What follows is a table of 7 sulfur-doped crystals that contain tellurium together with their distance to the site's neighbours, gap between filled and empty levels and change in volume per atom. The values are not measured but calculated, using PBEsol as implemented in VASP 6.6.1.

| crystal | crystal structure | defect | mean distance to neighbours (Å) | gap between filled and empty levels (eV) | change in volume (%) |
|---|---|---|---|---|---|
| Hg3Te2Br2 | I2_13 | S-doped, cell of 28 atoms | 2.44 | 1.704 | −1.2 |
| PdTe2 | Pa-3 | S-doped, cell of 24 atoms | 2.61 | 0.000 | −1.8 |
| Mg2TeSe | Pmn2_1 | S-doped, cell of 32 atoms | 2.48 | 1.978 | −2.4 |
| MgCd5Te3Se3 | P3m1 | S-doped, cell of 36 atoms | 2.53 | 0.246 | −1.9 |
| MgCdTe2 | P3m1 | S-doped, cell of 36 atoms | 2.55 | 1.010 | −1.9 |
| Cd4TeSe3 | Cm | S-doped, cell of 32 atoms | 2.57 | 0.302 | −0.8 |
| GeSnTeSe | R3m | S-doped, cell of 28 atoms | 2.52 | 0.304 | −1.7 |

Among these crystals the gap between filled and empty levels is largest for S-doped Mg2TeSe, at 1.978 eV, and smallest for S-doped PdTe2, at 0.000 eV. The gap between filled and empty levels and the distance to the site's neighbours tend to run in opposite directions: where the gap between filled and empty levels is larger, the distance to the site's neighbours is mostly smaller. Compare S-doped Mg2TeSe and S-doped Hg3Te2Br2. Although the gap between filled and empty levels of S-doped Mg2TeSe is larger (1.978 eV against 1.704 eV), its distance to the site's neighbours (2.48 Å) is larger than the 2.44 Å of S-doped Hg3Te2Br2.